# Work function and surface energy of films with (0001) faces

Listed below are 9 films with (0001) faces with their work function and surface energy, each worked out in GPAW with r2SCAN.

| crystal | crystal structure | film | work function (eV) | surface energy (J/m²) |
|---|---|---|---|---|
| NbSi2(0001) | P6_422 | 6.6 Å | 4.08 | 2.4 |
| MoSi2(0001) | P6_222 | 11.0 Å | 4.12 | 2.1 |
| Li3Ga2(0001) | R-3m | 18.4 Å | 4.32 | 2.0 |
| TaGe2(0001) | P6_222 | 6.7 Å | 4.40 | 1.9 |
| Ti3Sn(0001) | P6_3/mmc | 9.4 Å | 4.34 | 1.7 |
| Cu3Sn(0001) | P6_3/mmc | 4.2 Å | 4.44 | 1.0 |
| LiHg3(0001) | P6_3/mmc | 4.8 Å | 3.76 | 0.4 |
| In(0001) | hcp | 13.2 Å | 3.88 | 0.4 |
| Te(0001) | P3_221 | 9.9 Å | 4.74 | 0.4 |

Knowing the surface energy of a crystal here tells you little about its work function.